Crystals that contain arsenic and their calculated density, band gap and mean nearest-neighbour distance

We list 11 crystals that contain arsenic in the table below. Each row shows the density, band gap and mean nearest-neighbour distance of one crystal. These values were computed with PBE+D3(BJ) in GPAW.

| crystal | structure | density (g/cm³) | band gap (eV) | mean nearest-neighbour distance (Å) |
|---|---|---|---|---|
| TaAsCl | P-3m1 | 8.611 | 0.000 | 2.60 |
| ZrTiAs2Br2 | P2/m | 5.470 | 0.000 | 2.59 |
| AlGa4InAs6 | Cm | 5.038 | 0.475 | 2.47 |
| AlGa2Sb2As | P3m1 | 5.018 | 0.230 | 2.56 |
| NbAlAs2Br2 | Pm | 5.026 | 0.249 | 2.52 |
| MoAs2 | I4/mmm | 8.680 | 0.000 | 2.74 |
| VBiAs2Cl2 | Pm | 5.614 | 0.000 | 2.49 |
| Al3As2P | P3m1 | 3.301 | 1.358 | 2.41 |
| AlB3As4 | Pmm2 | 3.877 | 0.196 | 2.01 |
| WAsBr | P3m1 | 9.646 | 0.000 | 2.60 |
| Ga3InAs2P2 | Cm | 4.827 | 0.674 | 2.42 |

Of the crystals in the table, 5 contain aluminium. For these, the band gap averages 0.502 eV. For the rest, it averages 0.112 eV. The table shows a tendency. The density mostly falls as the band gap grows. Compare AlGa4InAs6 with AlB3As4. The band gap is larger for AlGa4InAs6 (0.475 eV against 0.196 eV). The density is higher for AlGa4InAs6 (5.038 g/cm³ against 3.877 g/cm³). This runs against the tendency.